This table gathers calculated values of minimum optical phonon frequency, mean nearest-neighbour distance, minimum direct gap and maximum zone-centre phonon frequency without LO shift for 12 crystals that contain oxygen. The calculations used PBEsol+D3(BJ) and were run in SIESTA.

```
crystal              min. optical phonon at Γ (cm⁻¹)  mean nearest-neighbour distance (Å)  minimum direct gap (eV)  max. phonon at Γ, no LO shift (cm⁻¹)
CdSnO3 (R32)                                      95                                2.123                     0.47                                   620
LiGaO2 (P4/mmm)                                  152                                1.910                     1.01                                   699
In2O3 (R-3c)                                     121                                2.136                     1.08                                   587
ZnSnO3 (R32)                                     119                                2.032                     1.19                                   643
Bi2SeO2 (I4/mmm)                                  77                                2.505                     1.50                                   464
ZnSnO2 (P2_1/m)                                   64                                2.042                     1.51                                   573
BaZnC2O6 (R-3m)                                  -83                                1.535                     3.16                                  1434
Mg3ZnO4 (Cmmm)                                   179                                2.095                     3.51                                   570
BaCaC2O6 (R-3m)                                  -80                                1.563                     4.30                                  1475
LuAl3O6 (R3)                                     149                                1.897                     5.02                                   755
Li2O (antifluorite)                              496                                1.969                     5.45                                   579
CO2 (P4_12_12)                                   162                                1.379                     6.51                                  1266
```

As a general tendency, the mean nearest-neighbour distance is smaller in crystals whose maximum zone-centre phonon frequency without LO shift is higher. An exception appears for CdSnO3 and ZnSnO2, where CdSnO3 has the higher maximum zone-centre phonon frequency without LO shift (620 cm⁻¹ against 573 cm⁻¹) but a larger mean nearest-neighbour distance (2.123 Å against 2.042 Å). The mean nearest-neighbour distance is largest for Bi2SeO2 (2.505 Å) and smallest for CO2 (1.379 Å). Following common practice, imaginary phonon frequencies appear as negative numbers in the table. Their presence means the structure, as given, is not stable.